A table of minimum direct gaps for crystals of space group R3c

The table below collects the minimum direct gaps for 11 crystals of space group R3c, computed with HSE06 in VASP 6.6.1. Just so it's clear where the structures come from, they had been relaxed with r2SCAN beforehand, not with the method used for these values. One column doesn't come from the calculations at all. The mean atomic mass follows directly from each formula.

| crystal | minimum direct gap (eV) | mean atomic mass (u) |
|---|---|---|
| AlGaO3 | 5.926 | 28.94 |
| LiNbO3 | 5.111 | 29.57 |
| TiNiO3 | 4.013 | 30.91 |
| ZnGeO3 | 3.683 | 37.20 |
| ZrMnO3 | 4.615 | 38.83 |
| LiNbS3 | 1.715 | 39.21 |
| LiTaO3 | 5.392 | 47.18 |
| Ag3PO4 | 2.197 | 52.32 |
| LiTaS3 | 1.656 | 56.81 |
| CrBiO3 | 3.789 | 61.79 |
| LiNbSe3 | 1.404 | 67.35 |

Of all the crystals here, AlGaO3 gives the largest minimum direct gap, 5.926 eV, and LiNbSe3 the smallest minimum direct gap, 1.404 eV. Broadly, crystals with a higher mean atomic mass have a smaller minimum direct gap, though not every pair follows this. One exception is LiTaO3 against TiNiO3: LiTaO3 has the higher mean atomic mass (47.18 u against 30.91 u), yet its minimum direct gap is larger, 5.392 eV against 4.013 eV. Look at this series, where one element moves down its group and nothing else changes: LiNbO3 5.111 eV, LiNbS3 1.715 eV, LiNbSe3 1.404 eV. The minimum direct gap goes down every time. Averaging the minimum direct gap over the 8 crystals that contain oxygen gives 4.341 eV. Over the others it gives 1.592 eV. Look at ZrMnO3 and LiNbS3. Their mean atomic mass is nearly the same (38.83 u, 39.21 u), but the minimum direct gap is not: 4.615 eV for ZrMnO3, 1.715 eV for LiNbS3.